# Table of volume per atom and density: crystals of two elements

For this sheet I ran PBEsol calculations in VASP on 8 crystals of two elements. The table gives the resulting volume per atom and density. I obtained the mean atomic mass from the formula of each crystal, not from the calculations.

```json
[
  {"crystal": "AuPt (Cmmm)", "mean atomic mass (u)": 196.03, "volume per atom (Å³)": 16.09, "density (g/cm³)": 20.2},
  {"crystal": "NiW (Pmm2)", "mean atomic mass (u)": 121.27, "volume per atom (Å³)": 13.10, "density (g/cm³)": 15.4},
  {"crystal": "Mn2Au (Fmmm)", "mean atomic mass (u)": 102.28, "volume per atom (Å³)": 14.12, "density (g/cm³)": 12.0},
  {"crystal": "Fe7Pt (Cmmm)", "mean atomic mass (u)": 73.25, "volume per atom (Å³)": 11.84, "density (g/cm³)": 10.3},
  {"crystal": "Mn5Se8 (C2/m)", "mean atomic mass (u)": 69.73, "volume per atom (Å³)": 17.74, "density (g/cm³)": 6.5},
  {"crystal": "Al4Ni (I4/m)", "mean atomic mass (u)": 33.32, "volume per atom (Å³)": 14.33, "density (g/cm³)": 3.9},
  {"crystal": "Si9C (I-4m2)", "mean atomic mass (u)": 26.48, "volume per atom (Å³)": 17.81, "density (g/cm³)": 2.5},
  {"crystal": "Si5C7 (P3m1)", "mean atomic mass (u)": 18.71, "volume per atom (Å³)": 9.31, "density (g/cm³)": 3.3}
]
```

I looked for a connection between the density and the volume per atom but see none that is clear. The density is the mean atomic mass divided by the volume per atom. With the mass in u and the volume in Å³, I multiply by 1.6605 to get g/cm³. The volume per atom is largest for Si9C, with 17.81 Å³, and smallest for Si5C7, with 9.31 Å³.